**Computed values of distance to the site's neighbours and gap between filled and empty levels: point defects in crystals that contain cadmium**

Calculations with PBEsol in VASP 6.6.1 gave the distance to the site's neighbours and gap between filled and empty levels shown here for 8 point defects in crystals that contain cadmium.

| crystal | crystal structure | defect | mean distance to neighbours (Å) | gap between filled and empty levels (eV) |
|---|---|---|---|---|
| Cd2SeS | R3m | Br-doped, +0.5% biaxial strain in the (0001) plane, cell of 28 atoms | 2.86 | 0.000 |
| Sc2CdS4 | spinel | 12.5% Sb | 2.82 | 0.000 |
| CdTe | zinc blende | Hg-doped, cell of 32 atoms | 2.82 | 0.536 |
| CdHgS2 | Cm | 25% Bi | 2.74 | 0.000 |
| CdS | rock salt | Ag-doped, cell of 32 atoms | 2.70 | 0.000 |
| CdSe | wurtzite | S-doped, cell of 36 atoms | 2.54 | 0.551 |
| CaCdC2O6 | R-3 | Si-doped, cell of 40 atoms | 1.57 | 3.223 |
| RbCdH2I3O | Cc | N-doped, cell of 32 atoms | 1.04 | 1.303 |

A larger gap between filled and empty levels mostly goes with a smaller distance to the site's neighbours in this set. The tendency does not hold in every case. Compare Hg-doped CdTe and Ag-doped CdS: the former has the larger gap between filled and empty levels (0.536 eV against 0.000 eV), but its distance to the site's neighbours is larger (2.82 Å against 2.70 Å). Among the 4 crystals that contain sulfur, the gap between filled and empty levels averages 0.000 eV. The other crystals average 1.403 eV.